# Screening of crystals that contain molybdenum: volumes per atom

The table below lists the volumes per atom of 9 crystals that contain molybdenum, calculated with optB88-vdW in VASP 6.6.1. The mean atomic mass requires no calculation of the kind reported here, since it is fixed by the chemical formula.

| crystal | structure | mean atomic mass (u) | volume per atom (Å³) |
|---|---|---|---|
| VMoN2 | P312 | 43.73 | 9.43 |
| ZrMoN2 | P312 | 53.80 | 11.21 |
| MoN | P6_3/mmc | 54.98 | 10.15 |
| MoSnSeS3 | P3m1 | 64.97 | 21.69 |
| MoSeS | P3m1 | 68.99 | 19.65 |
| WMoN2 | P3m1 | 76.95 | 10.25 |
| RuMoGe2 | P2_1 | 85.57 | 15.30 |
| NbPt6Mo | P-6m2 | 169.92 | 15.83 |
| MoPb2 | P6_222 | 170.12 | 22.61 |

Of all entries, MoPb2 has the largest volume per atom and VMoN2 the smallest volume per atom, at 22.61 Å³ and 9.43 Å³ respectively. For most pairs of crystals in the table, the one with the larger volume per atom also has the higher mean atomic mass.

MoSnSeS3 and RuMoGe2 go against this tendency. MoSnSeS3 has the larger volume per atom of the two (21.69 Å³ against 15.30 Å³). Yet its mean atomic mass is lower: 64.97 u against 85.57 u. Of the crystals in the table, 4 contain nitrogen. Their volume per atom averages 10.26 Å³, against 19.02 Å³ for the others.